## Crystals of space group R-3m that contain copper, with density and lattice parameter a

Below are 7 crystals of space group R-3m that contain copper, each with its density and lattice parameter a as calculated with optB88-vdW in CP2K.

```
crystal,density (g/cm³),a (Å)
CuScO2,4.5,3.225
YCuO2,4.9,3.540
AlCuO2,5.0,2.873
LaCuO2,5.3,3.869
AlCu,5.4,2.806
InCuO2,6.1,3.366
CuRhO2,6.8,3.115
```

No clear link between the lattice parameter a and the density shows up in these rows. The lattice parameter a ranges from 2.806 Å for AlCu up to 3.869 Å for LaCuO2.